Below are density of states near the Fermi level, elastic constant C12 and lattice parameter a of 10 crystals of space group Pm-3. All values were calculated with PBEsol in the unnamed plane-wave code.

| crystal | DOS within 0.2 eV of the Fermi level (states/eV per atom) | C12 (GPa) | a (Å) |
|---|---|---|---|
| PtIrMo6 | 1.2 | 179.68 | 4.95 |
| Ta7Ir | 0.8 | 152.04 | 5.18 |
| RhIrW6 | 1.0 | 175.59 | 4.96 |
| V6AlSn | 1.6 | 142.87 | 4.83 |
| V6SnPb | 1.6 | 153.79 | 4.93 |
| CuPtMo6 | 0.8 | 156.47 | 4.91 |
| Ta6RhIr | 0.5 | 125.82 | 5.11 |
| AgPtMo6 | 0.9 | 157.03 | 4.97 |
| Ta6AlNi | 1.3 | 113.18 | 5.09 |
| V6SiSn | 1.4 | 142.60 | 4.78 |

Elastic constant C12 spans from 113.18 GPa for Ta6AlNi to 179.68 GPa for PtIrMo6. No clear relation between elastic constant C12 and lattice parameter a shows in this table. Crystals that contain tantalum (3 of them) average 130.35 GPa in elastic constant C12. The others average 158.29 GPa.